### Table of band gap and volume per atom for crystals of space group P2_1/m

This entry holds the band gap and volume per atom of 14 crystals of space group P2_1/m, as calculated with PBE+D3(BJ) in VASP 6.6.1.

| crystal | band gap (eV) | volume per atom (Å³) |
|---|---|---|
| SbSI | 1.3 | 31.65 |
| HfTiBr2N2 | 1.1 | 19.61 |
| AuSO3 | 0.3 | 13.97 |
| Pt2Se3S | 0.0 | 19.25 |
| InSbTe2Se | 0.0 | 29.19 |
| HgBiO2 | 0.0 | 18.05 |
| ReMoSe2S2 | 0.0 | 18.35 |
| CdCuO2 | 0.0 | 12.81 |
| ZnSeCl | 0.0 | 21.77 |
| SbP2 | 0.0 | 19.68 |
| WMoS4 | 0.0 | 17.59 |
| InB3P2N2 | 0.0 | 13.47 |
| BiSbSe3 | 0.0 | 27.22 |
| MoSe2 | 0.0 | 20.14 |

There is no clear link between band gap and volume per atom in this set. The volume per atom is largest for SbSI, with 31.65 Å³, and smallest for CdCuO2, with 12.81 Å³. Among the 4 crystals that contain antimony, the mean volume per atom is 26.93 Å³, compared with 17.50 Å³ for the remaining ones.